A comparison of surface energy, ionisation energy and electron affinity among films that contain cobalt

For 14 films that contain cobalt, the surface energy, ionisation energy and electron affinity were calculated with PBE using VASP 6.6.1, and the results are collected in the following table.

\begin{tabular}{lrrrrr}
\hline
crystal & crystal structure & film & surface energy (J/m²) & ionisation energy (eV) & electron affinity (eV) \\
\hline
NaCoO2(11-20) & R-3m & 5.9 Å & 1.5 & 3.42 & 3.406 \\
ScCoTe(110) & half-Heusler & 8.6 Å & 1.1 & 3.53 & 3.400 \\
Zr2Co2SbP(11-20) & R3m & 4.2 Å & 1.6 & 3.55 & 3.431 \\
SrCo2SeC(100) & I4mm & 7.2 Å & 0.8 & 3.77 & 3.639 \\
MgCoO2(100) & Pmn2\_1 & 8.2 Å & 1.0 & 3.78 & 3.767 \\
ZrCoSb(110) & half-Heusler & 10.8 Å & 1.7 & 3.95 & 3.920 \\
TiCoSb(110) & half-Heusler & 8.3 Å & 1.7 & 4.31 & 4.066 \\
SrCo2As2(101) & I4/mmm & 3.8 Å & 0.9 & 4.37 & 4.314 \\
TaCoSb(110) & half-Heusler & 8.4 Å & 1.0 & 4.55 & 4.498 \\
CoMoSi(100) & Pnma & 6.0 Å & 3.0 & 4.65 & 4.610 \\
CoSbS(100) & Pmn2\_1 & 3.6 Å & 0.7 & 4.79 & 4.543 \\
CoP2(010) & P2\_1/c & 11.1 Å & 1.6 & 5.13 & 5.028 \\
Co2PBr(11-20) & P-6m2 & 4.9 Å & 0.5 & 5.24 & 5.228 \\
CoF3(10-10) & R-3c & 4.4 Å & 0.2 & 8.30 & 8.160 \\
\hline
\end{tabular}

The electron affinity ranges from 3.400 eV for ScCoTe(110) to 8.160 eV for CoF3(10-10). The ionisation energy and the electron affinity broadly rise together. Where the ionisation energy is higher, the electron affinity is usually larger too. A counterexample is provided by ScCoTe(110), whose ionisation energy of 3.53 eV is higher than the 3.42 eV of NaCoO2(11-20), while its electron affinity of 3.400 eV is smaller than that of NaCoO2(11-20), which is 3.406 eV.